# Maximum zone-centre phonon frequency without LO shift and effective hole mass for a set of crystals of space group Cm that contain phosphorus

Below are calculated maximum zone-centre phonon frequency without LO shift and effective hole mass for 7 crystals of space group Cm that contain phosphorus. The calculations used PBE and ran in the unnamed code.

\begin{tabular}{lrr}
\hline
crystal & max. phonon at Γ, no LO shift (cm⁻¹) & hole mass (mₑ) \\
\hline
Al2B3P2N3 & 944.19 & 0.4 \\
Ga5InP6 & 365.75 & 0.2 \\
GaIn2P3 & 340.03 & 0.2 \\
Al2AsP & 415.86 & 0.3 \\
Al6SbAs3P2 & 396.57 & 0.3 \\
AlGa3As2P2 & 414.82 & 0.2 \\
Al4SbAs2P & 399.74 & 0.2 \\
\hline
\end{tabular}

The effective hole mass and the maximum zone-centre phonon frequency without LO shift tend to rise together. Where the effective hole mass is larger, the maximum zone-centre phonon frequency without LO shift is usually higher too. Al6SbAs3P2 and AlGa3As2P2 go against the trend. The effective hole mass is 0.3 mₑ for Al6SbAs3P2 and 0.2 mₑ for AlGa3As2P2. But the maximum zone-centre phonon frequency without LO shift is 396.57 cm⁻¹ for Al6SbAs3P2 and 414.82 cm⁻¹ for AlGa3As2P2, so it is lower for Al6SbAs3P2. At the top for maximum zone-centre phonon frequency without LO shift stands Al2B3P2N3, with 944.19 cm⁻¹. At the bottom stands GaIn2P3, with 340.03 cm⁻¹.